**Calculated minimum direct gaps of crystals of space group P4mm**

We calculated the minimum direct gaps of 9 crystals of space group P4mm. The method was SCAN. The calculations ran in GPAW. Before these calculations, all structures were relaxed with rev-vdW-DF2. Unlike the other values, the mean atomic mass is fixed by the formula.

| crystal | mean atomic mass (u) | minimum direct gap (eV) |
|---|---|---|
| GeSnO2 | 55.8 | 2.202 |
| ZnPbO2 | 76.1 | 2.183 |
| SnPbO2 | 89.5 | 2.076 |
| CaSnO2 | 47.7 | 2.036 |
| CuSn2SbF8 | 47.9 | 1.932 |
| SrSnO2 | 59.6 | 1.460 |
| BaSnO2 | 72.0 | 1.429 |
| CuSn2SbBr8 | 88.5 | 0.499 |
| CuSn2SbCl8 | 58.9 | 0.447 |

In this table the mean atomic mass and the minimum direct gap show no clear relation.